## Density, c-axis lattice thermal conductivity at 300 K and lattice parameter c calculated for crystals of space group I4_1/a

The table below lists the density, c-axis lattice thermal conductivity at 300 K and lattice parameter c of 6 crystals of space group I4_1/a, all calculated with PET-OMAD-S in UPET.

| crystal | density (g/cm³) | c-axis lattice thermal conductivity at 300 K (W/(m K)) | c (Å) |
|---|---|---|---|
| ScVO4 | 4.31 | 3.50 | 10.5453 |
| LuVO4 | 7.09 | 1.46 | 10.9635 |
| YVO4 | 4.86 | 5.32 | 11.1263 |
| CaWO4 | 6.22 | 1.80 | 11.2582 |
| SrWO4 | 6.44 | 2.07 | 11.8296 |
| BaWO4 | 6.45 | 1.78 | 12.5677 |

At the upper end of the range of c-axis lattice thermal conductivity at 300 K lies YVO4 with 5.32 W/(m K), and at the lower end LuVO4 with 1.46 W/(m K). Crystals with a higher c-axis lattice thermal conductivity at 300 K tend to have a lower density. One deviation concerns YVO4 and ScVO4, where the c-axis lattice thermal conductivity at 300 K is higher for YVO4 (5.32 W/(m K), compared with 3.50 W/(m K) for ScVO4) but the density of YVO4 (4.86 g/cm³) is higher than that of ScVO4 (4.31 g/cm³). A mean c-axis lattice thermal conductivity at 300 K of 3.43 W/(m K) is found for the 3 entries that contain vanadium, while the remaining entries give 1.88 W/(m K).